The table lists density, density of states near the Fermi level, mean nearest-neighbour distance and formation energy for 12 crystals of space group Amm2. All values were calculated with HSE06 in the unnamed plane-wave code.

```
crystal,density (g/cm³),DOS within 0.2 eV of the Fermi level (states/eV per atom),mean nearest-neighbour distance (Å),formation energy (eV/atom)
Cu2AuSn,11.4,0.2,2.713,-0.0438
NiCu2Sn,9.2,0.3,2.586,-0.0883
V2Co4Si3Ge,6.4,0.2,2.309,-0.1779
Ta2Co4Si3Ge,10.0,0.3,2.300,-0.2399
Al3CoNiCu,5.9,0.3,2.383,-0.2480
TiAl4Mo,4.6,0.3,2.640,-0.3299
ZrW2MoN2,12.4,0.4,2.055,-0.3621
ZrVW2N2,11.9,0.4,2.004,-0.5178
ZrNbW2N2,12.0,0.4,2.067,-0.5576
Al3NiCuRh,6.4,0.3,2.440,-0.5977
ZrTiW2N2,11.4,0.5,2.031,-0.6525
Ti2TaPd3Ge3,9.7,0.3,2.545,-0.6997
```

A larger mean nearest-neighbour distance mostly goes with a lower density of states near the Fermi level in this table. An example that breaks the trend is NiCu2Sn, whose mean nearest-neighbour distance of 2.586 Å is larger than the 2.309 Å of V2Co4Si3Ge, but whose density of states near the Fermi level of 0.3 states/eV per atom is higher than the 0.2 states/eV per atom of V2Co4Si3Ge. For mean nearest-neighbour distance, the top value is 2.713 Å, for Cu2AuSn. The bottom value is 2.004 Å, for ZrVW2N2.